# Crystals of three elements and their volume per atom and density

For 9 crystals of three elements, the volume per atom and density were calculated with PBE. The program used was VASP. The table below shows the results. The column with the mean atomic mass was not calculated. It is obtained from the formula of each crystal.

| crystal | structure | volume per atom (Å³) | mean atomic mass (u) | density (g/cm³) |
|---|---|---|---|---|
| BeBCl2 | P-3m1 | 16.68 | 22.68 | 2.3 |
| HfSeS4 | P4/mmm | 27.82 | 64.28 | 3.8 |
| Al2GaN3 | R-3m | 11.54 | 27.62 | 4.0 |
| Be3Cd2O3 | R-3m | 13.96 | 37.48 | 4.5 |
| HfTeSe5 | R32 | 29.50 | 100.14 | 5.6 |
| In2SnTe2 | P-3m1 | 33.63 | 120.71 | 6.0 |
| InBiO2 | R-3m | 17.34 | 88.95 | 8.5 |
| Nb3MoTe2 | P-3m1 | 18.84 | 104.98 | 9.3 |
| Hf2RuGe3 | P-4m2 | 18.49 | 112.66 | 10.1 |

- Of all crystals in the table, In2SnTe2 has the largest volume per atom and Al2GaN3 the smallest.
- Crystals with a higher mean atomic mass mostly have a larger volume per atom as well. This is a tendency, not a strict rule.
- The tendency does not hold for Hf2RuGe3 and HfSeS4. For Hf2RuGe3, the mean atomic mass is 112.66 u and the volume per atom is 18.49 Å³. For HfSeS4, they are 64.28 u and 27.82 Å³. So Hf2RuGe3 has the higher mean atomic mass but the smaller volume per atom.
- For the 3 crystals that contain tellurium, the mean volume per atom is 27.32 Å³, compared with 17.64 Å³ for the others.